Each row of the table corresponds to one of 10 films with (001) faces and gives its ionisation energy and minimum direct gap. The values were calculated with PBE using VASP. The geometries come from an earlier relaxation with PBEsol and were kept as they were for the present calculations.

```
crystal       crystal structure              film  ionisation energy (eV)  minimum direct gap (eV)
HfO2(001)                  Pbca            15.1 Å                   7.176                    3.485
PbS(001)              rock salt            11.8 Å                   4.356                    1.247
Si(001)                    Cmcm  19.0 Å, H-capped                   4.383                    0.574
TiO2(001)                  Pnma            13.5 Å                   6.606                    2.727
Mg2ZnO3(001)             I4/mmm            19.0 Å                   4.400                    3.203
SnTe(001)             rock salt             9.4 Å                   4.029                    0.217
Ba5P4(001)                 Pnma             8.4 Å                   2.149                    0.860
LiAlO2(001)            P4_12_12             7.8 Å                   6.292                    3.819
CsI(001)              rock salt            15.3 Å                   5.434                    3.975
SiO2(001)              P4_12_12             5.2 Å                   7.899                    3.287
```

The minimum direct gap ranges from 0.217 eV for SnTe(001) up to 3.975 eV for CsI(001). Across the table, crystals with a higher ionisation energy tend to have a larger minimum direct gap as well, although the trend is not strict. Set against CsI(001), SiO2(001) breaks the pattern: with 7.899 eV its ionisation energy is higher than the 5.434 eV of CsI(001), but with 3.287 eV its minimum direct gap is smaller than the 3.975 eV of CsI(001). Averaged over the 5 crystals that contain oxygen, the minimum direct gap is 3.304 eV. For the remaining crystals the mean is 1.375 eV.